**Point defects in crystals that contain cadmium: maximum gap near the Fermi level and distance to the site's neighbours**

The values in the following table, the maximum gap near the Fermi level and distance to the site's neighbours of 14 point defects in crystals that contain cadmium, were obtained from r2SCAN calculations in the unnamed plane-wave code.

| crystal | crystal structure | defect | max. gap near the Fermi level (eV) | mean distance to neighbours (Å) |
|---|---|---|---|---|
| MgZn6CdO8 | Cm | 16.7% Al | 1.42 | 1.810 |
| Cd2SiGeO6 | R3 | Sb-doped, cell of 40 atoms | 2.19 | 2.007 |
| CdSiSnO5 | C2/c | In-doped, cell of 32 atoms | 2.04 | 2.019 |
| Zn7CdS8 | P3m1 | 4.17% P | 2.08 | 2.313 |
| CdGeP2 | I-42d | Zn-doped, cell of 32 atoms | 1.24 | 2.354 |
| CdP2 | Pna2_1 | 12.5% Au | 1.47 | 2.478 |
| CdTe | wurtzite | 12.5% Ge | 0.79 | 2.651 |
| Zn3Cd2Te2S3 | R3m | Cl-doped, cell of 40 atoms | 0.76 | 2.691 |
| Y2CdS4 | spinel | Tl-doped, cell of 28 atoms | 0.60 | 2.701 |
| CdCuAgSnSe4 | I-4 | Cl-doped, cell of 40 atoms | 0.34 | 2.729 |
| InCdAgSe3 | Cm | Na-doped, cell of 36 atoms | 0.38 | 2.766 |
| Mg2Cd3Te3Se2 | Cm | Bi-doped, cell of 30 atoms | 1.00 | 2.849 |
| Mg2ZnCd2HgTe6 | C2 | 16.7% In | 1.19 | 2.885 |
| Cd5Te2SeS2 | R3m | Br-doped, cell of 30 atoms | 0.22 | 2.925 |

On the whole, the distance to the site's neighbours is smaller where the maximum gap near the Fermi level is larger, although the rule is not strict. One exception is Mg2ZnCd2HgTe6 with 16.7% In, which has a larger maximum gap near the Fermi level than Tl-doped Y2CdS4 (1.19 eV against 0.60 eV) but a larger distance to the site's neighbours (2.885 Å against 2.701 Å).